We calculate the elastic constant C12 and maximum zone-centre phonon frequency without LO shift of 7 crystals that contain oxygen. We use PBE+D3(BJ) and run the calculations in Quantum ESPRESSO. The table below shows the results.

| crystal | structure | C12 (GPa) | max. phonon at Γ, no LO shift (cm⁻¹) |
|---|---|---|---|
| ZnO | zinc blende | 126 | 375 |
| MgO | rock salt | 88 | 404 |
| BiIO | P4/nmm | 42 | 429 |
| BiBrO | P4/nmm | 58 | 454 |
| LiInO2 | P4/nmm | 54 | 705 |
| Ge2CO2 | I-4m2 | 0 | 779 |
| MgH2O2 | P-3m1 | 46 | 3827 |

Ge2CO2 shows the lowest elastic constant C12, 0 GPa. ZnO shows the highest, 126 GPa. Crystals with a higher elastic constant C12 mostly have a lower maximum zone-centre phonon frequency without LO shift. An exception is LiInO2 against BiIO. Its elastic constant C12 is higher (54 GPa against 42 GPa), yet its maximum zone-centre phonon frequency without LO shift is higher (705 cm⁻¹ against 429 cm⁻¹).